In the following table, 10 films that contain sulfur are compared by their electron affinity, ionisation energy and band gap, as calculated with LDA in GPAW. Structural relaxation preceded the calculations and was carried out with PBE.

```
crystal            crystal structure                    film  electron affinity (eV)  ionisation energy (eV)  band gap (eV)
Zr2SO3(010)                        –  10 Å, S at the surface                     5.1                    7.22           2.09
SiS2(110)                          –  10 Å, S at the surface                     4.2                    6.55           2.38
ZnBe3TeSe2S(010)                  Cm                  11.4 Å                     4.4                    6.04           1.66
Zn3TeSeS(010)                     Cm                   8.2 Å                     4.0                    5.88           1.86
Ca2Zn2SeS3(11-20)               P3m1                   4.2 Å                     3.2                    5.82           2.61
Cd2SeS(11-20)                   R-3m                   4.0 Å                     4.6                    5.59           0.97
GaCuS2(110)                    I-42d                   9.5 Å                     4.3                    5.46           1.12
Ge3TeSeS(010)                     Cm                   8.0 Å                     4.1                    5.08           0.95
KSbS2(001)                      C2/c                  14.8 Å                     3.7                    5.01           1.31
Pb5Se3S2(110)                   C2/m                   8.2 Å                     3.8                    4.76           0.98
```

As a rule, though with some exceptions, the band gap is larger for crystals whose ionisation energy is higher. Against this tendency, the band gap of Cd2SeS(11-20) is smaller than that of KSbS2(001), 0.97 eV as opposed to 1.31 eV, even though Cd2SeS(11-20) has the higher ionisation energy of the two (5.59 eV as opposed to 5.01 eV). With almost equal ionisation energy values of 5.88 eV and 5.82 eV, Zn3TeSeS(010) and Ca2Zn2SeS3(11-20) nevertheless show distinctly different band gap values, 1.86 eV and 2.61 eV.